**Computed band gap, mean nearest-neighbour distance, density and formation energy of crystals that contain oxygen**

I ran SOGGA calculations in VASP for 13 crystals that contain oxygen, and the table gives the band gap, mean nearest-neighbour distance, density and formation energy that came out of them.

```
crystal             band gap (eV)  mean nearest-neighbour distance (Å)  density (g/cm³)  formation energy (eV/atom)
W3SiO8 (Immm)                 0.0                                1.855             9.69                       −2.05
MgBi2O6 (Cmmm)                0.0                                2.076             7.70                       −1.27
Cu2HgSiO4 (Pmn2_1)            0.0                                1.805             7.44                       −1.20
MgBi2O6 (P-42_1m)             0.0                                2.067             7.58                       −1.22
MgBi2O6 (P4_2/mnm)            0.2                                2.084             7.78                       −1.32
WSiO4 (I4_1md)                0.3                                1.792             8.14                       −2.16
SeO3 (R-3c)                   0.8                                1.825             5.46                       −0.33
LaScO3 (P-6m2)                1.4                                2.206             4.23                       −3.22
Hf3SiO8 (Immm)                2.7                                1.906             8.60                       −3.27
YVO4 (I4_1/a)                 2.7                                1.825             4.88                       −3.03
HfSiO4 (I4_1md)               3.3                                1.806             7.43                       −3.02
HfSi3O8 (Immm)                3.5                                1.806             6.01                       −2.84
ZrHfSiGeO8 (I-4m2)            4.9                                1.760             6.18                       −2.94
```

As a tendency, the band gap falls as the formation energy rises in this table. Compare SeO3 with W3SiO8. Although SeO3 has the higher formation energy, −0.33 eV/atom against −2.05 eV/atom, its band gap of 0.8 eV is larger than that of W3SiO8, 0.0 eV. The tendency is likewise broken by HfSi3O8 and LaScO3: the formation energy is higher for HfSi3O8 (−2.84 eV/atom) than for LaScO3 (−3.22 eV/atom), but the band gap is larger for HfSi3O8 (3.5 eV) than for LaScO3 (1.4 eV). The 4 crystals that contain hafnium have a mean band gap of 3.6 eV, the others one of 0.6 eV.